## Electron affinity, band gap and effective electron mass of single layers: calculated values

For 7 single layers I computed the electron affinity, band gap and effective electron mass with optB86b-vdW in VASP 6.6.1. The table gives the results. All structures come from an earlier relaxation with PBE+D3(BJ).

```json
[
  {"crystal": "LaIO", "electron affinity (eV)": 3.275, "band gap (eV)": 3.4, "electron mass (mₑ)": 0.680},
  {"crystal": "MoSeS", "electron affinity (eV)": 4.048, "band gap (eV)": 1.7, "electron mass (mₑ)": 0.523},
  {"crystal": "ZrS2", "electron affinity (eV)": 5.430, "band gap (eV)": 1.1, "electron mass (mₑ)": 0.475},
  {"crystal": "MoS2", "electron affinity (eV)": 4.290, "band gap (eV)": 1.8, "electron mass (mₑ)": 0.475},
  {"crystal": "SnS2", "electron affinity (eV)": 5.356, "band gap (eV)": 1.5, "electron mass (mₑ)": 0.386},
  {"crystal": "HfS2", "electron affinity (eV)": 5.274, "band gap (eV)": 1.2, "electron mass (mₑ)": 0.419},
  {"crystal": "MgH2O2", "electron affinity (eV)": 1.683, "band gap (eV)": 3.0, "electron mass (mₑ)": 0.775}
]
```

Crystals with a larger electron affinity mostly have a smaller band gap. LaIO and MgH2O2 go against this. LaIO has the larger electron affinity of the two (3.275 eV against 1.683 eV), but its band gap of 3.4 eV is larger than the 3.0 eV of MgH2O2. At the top of the range in electron affinity is ZrS2 with 5.430 eV, at the bottom MgH2O2 with 1.683 eV.